**Films with (0001) faces, with net spin moment per atom, density of states near the Fermi level and surface energy**

We calculated the net spin moment per atom, density of states near the Fermi level and surface energy of 9 films with (0001) faces with PBEsol, using VASP. The table collects the results.

| crystal | crystal structure | film | net moment per atom (μB) | DOS within 0.2 eV of the Fermi level (states/eV per atom) | surface energy (J/m²) |
|---|---|---|---|---|---|
| VGaSb(0001) | P3_112 | 9.3 Å | 0.265 | 0.82 | 1.20 |
| NiPt2(0001) | CdI2 type | 12.9 Å | 0.502 | 1.51 | 1.39 |
| TiCoO3(0001) | R-3 | 13.8 Å | 0.600 | 0.68 | 0.91 |
| Ni(0001) | hcp | 6.0 Å | 0.646 | 2.04 | 2.21 |
| CoNi2(0001) | CdI2 type | 6.0 Å | 1.060 | 1.42 | 2.17 |
| Co(0001) | hcp | 13.9 Å | 1.581 | 0.87 | 2.52 |
| Fe3Ge(0001) | P6_3/mmc | 6.2 Å | 1.676 | 0.85 | 1.91 |
| FeCo2(0001) | P-3m1 | 18.2 Å | 1.905 | 1.24 | 2.59 |
| Fe3Ni2(0001) | R-3m | 4.0 Å | 1.962 | 1.15 | 2.56 |

Crystals with a higher surface energy mostly have a larger net spin moment per atom too. Ni(0001) and Fe3Ge(0001) go against this. Ni(0001) has the higher surface energy, 2.21 J/m² to 1.91 J/m², while its net spin moment per atom of 0.646 μB is smaller than the 1.676 μB of Fe3Ge(0001).